## Data memo: change in volume per atom and density of states near the Fermi level of boron-doped crystals

Below are calculated values of change in volume per atom and density of states near the Fermi level for 13 boron-doped crystals. All calculations used PBEsol in the unnamed code.

| crystal | crystal structure | defect | change in volume (%) | DOS within 0.4 eV of the Fermi level (states/eV per atom) |
|---|---|---|---|---|
| Sn | diamond | B-doped, cell of 32 atoms | -4.421 | 0.117 |
| Y4HfN5 | I4/m | B-doped, cell of 30 atoms | 1.779 | 0.145 |
| TaN | WC type | B-doped, cell of 36 atoms | 0.835 | 0.273 |
| TiTa3C4 | Pm-3m | B-doped, cell of 32 atoms | 0.574 | 0.300 |
| TaC | rock salt | B-doped, cell of 32 atoms | 0.525 | 0.317 |
| TaWC | P3m1 | B-doped, cell of 27 atoms | 0.450 | 0.340 |
| NbWSi2C4 | P3m1 | B-doped, cell of 32 atoms | 0.865 | 0.356 |
| Nb6AlSiC4 | P-6m2 | B-doped, cell of 48 atoms | 0.330 | 0.362 |
| ZrHfTiN3 | Imm2 | B-doped, cell of 30 atoms | 1.217 | 0.364 |
| ZrHf2C2 | R-3m | B-doped, cell of 35 atoms | 0.707 | 0.490 |
| TaCr3CN3 | P3m1 | B-doped, cell of 32 atoms | 0.590 | 0.502 |
| ZrHfN | Cmmm | B-doped, cell of 24 atoms | 1.806 | 0.502 |
| Al4CoNi3 | Im-3m | B-doped, cell of 32 atoms | -2.062 | 0.556 |

No clear relation between the change in volume per atom and the density of states near the Fermi level is apparent in these data. With a change in volume per atom of 1.779 % for B-doped Y4HfN5 and 1.806 % for B-doped ZrHfN, the two are almost equal in change in volume per atom. Their density of states near the Fermi level, at 0.145 states/eV per atom and 0.502 states/eV per atom, is not. Mean density of states near the Fermi level: 0.452 states/eV per atom for the 3 crystals that contain zirconium, 0.327 states/eV per atom for the rest. The extremes of density of states near the Fermi level are 0.556 states/eV per atom for B-doped Al4CoNi3 and 0.117 states/eV per atom for B-doped Sn.